All values in the table are calculated. They cover the elastic constant C44, longitudinal speed of sound, Debye temperature and volume per atom of 10 crystals that contain antimony and come from PET-MAD-S 1.6 runs in UPET 0.3.1.

```
crystal      structure  C44 (GPa)  longitudinal speed of sound (km/s)  elastic Debye temperature (K)  volume per atom (Å³)
In2SbN           P-4m2      25.09                                3.89                            202                23.802
AlGaSbP           P3m1      29.18                                5.00                            322                24.770
AlGa7Sb4As4       P3m1      28.94                                4.41                            286                25.923
AlGa4Sb5         I-4m2      35.84                                4.05                            247                29.038
Ca3SbCl3         Pm-3m      18.04                                4.86                            310                30.014
Ga3InSb4         P-4m2      33.86                                3.82                            230                30.395
La4SbAs3         Pm-3m      29.21                                4.25                            269                30.687
AlGaIn2Sb4         R3m      20.90                                3.79                            218                32.071
In4GeSb2Se       I-42m      25.91                                3.59                            195                32.165
BaCd2Sb2         P-3m1      14.85                                3.26                            185                32.705
```

AlGaSbP has the highest Debye temperature in the table (322 K), and BaCd2Sb2 the lowest Debye temperature (185 K). Crystals with a higher Debye temperature tend to have a higher longitudinal speed of sound as well. Compare Ga3InSb4 and In2SbN: 230 K against 202 K for the Debye temperature, but 3.82 km/s against 3.89 km/s for the longitudinal speed of sound, so the longitudinal speed of sound of Ga3InSb4 is lower despite its higher Debye temperature. Averaged over the 4 crystals that contain indium, the Debye temperature is 211 K. For the others it is 270 K.